### Minimum direct gaps of crystals of space group I-4

We consider 10 crystals of space group I-4. Their minimum direct gaps were calculated with VASP at the mBJ level and are listed below. The calculations use structures that had previously been relaxed with PBE. The mean atomic mass is not a result of the calculations. It follows directly from the chemical formula.

```
crystal,minimum direct gap (eV),mean atomic mass (u)
ZnIn2Se4,1.93,87.27
LaScNb2O8,4.31,41.47
Hf2SiGeO8,6.33,48.81
BeSO4,10.22,17.51
LiCdAsO4,5.50,36.90
In2CdTe4,1.53,121.78
Zr2SiGeO8,5.30,34.26
Ga5As4P,1.49,67.93
GaAuGeSe4,1.22,93.60
Al2CdTe4,2.37,96.68
```

Of the crystals listed, BeSO4 has the largest minimum direct gap, 10.22 eV, and GaAuGeSe4 the smallest, 1.22 eV. As the mean atomic mass increases, the minimum direct gap mostly decreases.

An exception is Al2CdTe4. Its mean atomic mass of 96.68 u exceeds the 67.93 u of Ga5As4P, but its minimum direct gap, 2.37 eV, is larger than that of Ga5As4P, 1.49 eV. Of the crystals in the table, 5 contain oxygen. Their mean minimum direct gap is 6.33 eV, and that of the others 1.71 eV.